## Computed minimum direct gaps for crystals that contain tellurium

Using VASP 6.6.1 with evGW0@r2SCAN, the minimum direct gaps were computed for 7 crystals that contain tellurium. The table below summarises the results. Before these calculations, the structures had been relaxed using r2SCAN+rVV10. The column of mean atomic mass followed from the formula alone and was not part of the calculated results.

```
crystal     structure  mean atomic mass (u)  minimum direct gap (eV)
SnSb2Te4         R-3m                124.66                     0.40
Bi2Te2S          R-3m                141.04                     0.74
ScGe2BiTe5       P3m1                115.24                     0.98
InGeTe3         P-31m                114.05                     1.25
AlGeTe3         P-31m                 96.48                     1.84
Te2C             Pbcn                 89.07                     2.06
Te2C             Pa-3                 89.07                     2.74
```

No crystal in the table exceeded Te2C (Pa-3) in minimum direct gap (2.74 eV), and none fell below SnSb2Te4 (0.40 eV). A lower mean atomic mass was usually found in the crystals whose minimum direct gap was larger. One exception was Bi2Te2S, whose minimum direct gap of 0.74 eV was larger than the 0.40 eV of SnSb2Te4, while its mean atomic mass, 141.04 u, was higher than that of SnSb2Te4, 124.66 u.